Calculated volume per atom, formation energy and band gap of crystals that contain aluminium

Calculations with PBE+D3 in CP2K provide the volume per atom, formation energy and band gap of the 11 crystals that contain aluminium gathered in the table below.

```
crystal,structure,volume per atom (Å³),formation energy (eV/atom),band gap (eV)
AlBN2,P3m1,8.215,-1.0668,4.093
Al2SiO5,P-1,9.327,-2.9517,5.587
AlIn7AsN7,Pm,16.555,-0.0112,0.000
AlB5P6,P-62m,17.150,0.0628,0.507
Al2InP2N,I-4m2,17.841,-0.4976,0.283
SrLiAl2InP4,P-42m,23.597,-0.6138,0.897
Al3B2Sb4As,Imm2,23.832,0.1836,0.000
Al4BiAs3,P3m1,25.422,-0.2874,0.000
Al2Ga3Sb3As2,Imm2,27.116,-0.2450,0.195
AlIn3SbAs3,R3m,29.189,-0.2443,0.000
AlInSbAs,R3m,29.322,-0.1813,0.000
```

- Comparing the band gap with the volume per atom, one finds that a larger band gap goes with a smaller volume per atom in most of the table.
- Compare SrLiAl2InP4 and AlIn7AsN7. Although the band gap of SrLiAl2InP4 is larger (0.897 eV against 0.000 eV), its volume per atom (23.597 Å³) is larger than the 16.555 Å³ of AlIn7AsN7.
- Another departure occurs between Al2Ga3Sb3As2 and Al3B2Sb4As. Here Al2Ga3Sb3As2 combines the larger band gap, 0.195 eV as against 0.000 eV, with a volume per atom of 27.116 Å³ that is larger than that of Al3B2Sb4As (23.832 Å³).
- The volumes per atom range from 8.215 Å³ for AlBN2 up to 29.322 Å³ for AlInSbAs.
- Averaged over the 4 crystals that contain antimony, the volume per atom comes to 27.365 Å³, compared with 16.872 Å³ for the remainder.

It is well established that PBE+D3 tends to give band gaps smaller than those found by measurement.